# Table of mean nearest-neighbour distance, minimum optical phonon frequency, maximum zone-centre phonon frequency without LO shift and density for crystals that contain beryllium

For 19 crystals that contain beryllium, the table gives the mean nearest-neighbour distance, minimum optical phonon frequency, maximum zone-centre phonon frequency without LO shift and density as calculated with PET-OMat-S using UPET 0.3.1.

```
crystal,mean nearest-neighbour distance (Å),min. optical phonon at Γ (cm⁻¹),"max. phonon at Γ, no LO shift (cm⁻¹)",density (g/cm³)
BeMoO4 (F-43m),1.6499,58.12,987.21,2.34
BeSiN2 (P-6m2),1.6938,-511.42,1015.42,2.78
MgBe2N2 (P-3m1),1.8630,311.97,793.43,3.02
BeCd3O4 (I-42m),1.8912,80.47,610.40,6.21
Be3BiN (Pmmm),1.9655,94.80,845.33,6.35
BeHgS2 (P3m1),2.2142,63.96,579.99,5.68
Be4CdSe3S2 (I-4m2),2.2344,50.57,599.51,4.11
Be3Hg2Se3S2 (R3m),2.2836,23.11,583.85,5.82
Be2Cd3S5 (R3m),2.2902,32.82,618.58,4.04
MnBe3 (Cu3Au type),2.3005,448.50,580.27,3.95
Sc3BePS4 (P-43m),2.3037,61.76,635.61,2.81
Be3InAs2P (P-6m2),2.3213,-175.29,572.12,4.44
BeFeNiSi (F-43m),2.3359,274.66,419.73,6.42
Be2GaCo4Ge (R-3m),2.3635,125.19,392.73,7.92
Be4CuAs3 (P-6m2),2.3993,-186.51,439.59,4.57
BeBi3PS4 (P-43m),2.4301,-153.44,597.88,5.90
Be4HgTe5 (I-4),2.4970,56.77,460.86,5.81
Be4CdTe5 (I-4m2),2.5047,42.12,505.63,5.20
Be3BiSb (Pmm2),2.5065,-81.86,448.85,5.96
```

The mean nearest-neighbour distance ranges from 1.6499 Å for BeMoO4 to 2.5065 Å for Be3BiSb. A larger mean nearest-neighbour distance mostly goes with a lower maximum zone-centre phonon frequency without LO shift. Sc3BePS4 runs against this: its mean nearest-neighbour distance is larger than that of BeHgS2 (2.3037 Å against 2.2142 Å), yet its maximum zone-centre phonon frequency without LO shift is higher (635.61 cm⁻¹ against 579.99 cm⁻¹). Phonon frequencies printed with a minus sign are imaginary. They show that the structure cannot remain stable in this form.